## Point defects in crystals that contain phosphorus compared by maximum atomic spin moment and gap between filled and empty levels

Calculations with PBEsol in CP2K 2026.2 give the maximum atomic spin moment and gap between filled and empty levels of 8 point defects in crystals that contain phosphorus, collected in the table below. The atoms sit where a prior relaxation with r2SCAN placed them.

| crystal | crystal structure | defect | max. spin moment of an atom (μB) | gap between filled and empty levels (eV) |
|---|---|---|---|---|
| Na2PHO4 | P2_1 | N-doped, cell of 32 atoms | 0.881 | 0.684 |
| Li3PO4 | Pmn2_1 | N-doped, cell of 32 atoms | 0.860 | 0.639 |
| MgSiP2 | I-42d | Ge-doped, cell of 40 atoms | 0.608 | 0.234 |
| Ga5In2P7 | Imm2 | In vacancy, cell of 27 atoms | 0.546 | 0.000 |
| AlGa2In2P5 | R3m | Ru-doped, cell of 30 atoms | 0.503 | 0.000 |
| Al4PN3 | Pm | Si-doped, cell of 32 atoms | 0.438 | 0.141 |
| CdP2 | Pna2_1 | P vacancy (site 1 of 2), cell of 23 atoms | 0.374 | 0.000 |
| BPO4 | I-4 | Sn-doped, cell of 30 atoms | 0.174 | 0.040 |

N-doped Na2PHO4 tops the list for maximum atomic spin moment with 0.881 μB, while Sn-doped BPO4 comes last with 0.174 μB. As a rule, gap between filled and empty levels and maximum atomic spin moment rise together in this table.

The tendency has exceptions, among them Si-doped Al4PN3 and the In vacancy in Ga5In2P7. Although the gap between filled and empty levels of Si-doped Al4PN3 is larger, at 0.141 eV against 0.000 eV, its maximum atomic spin moment is smaller: 0.438 μB against 0.546 μB. Sn-doped BPO4 and Ru-doped AlGa2In2P5 break the pattern too: Sn-doped BPO4 has the larger gap between filled and empty levels of the two (0.040 eV against 0.000 eV), yet its maximum atomic spin moment of 0.174 μB is smaller than the 0.503 μB of Ru-doped AlGa2In2P5.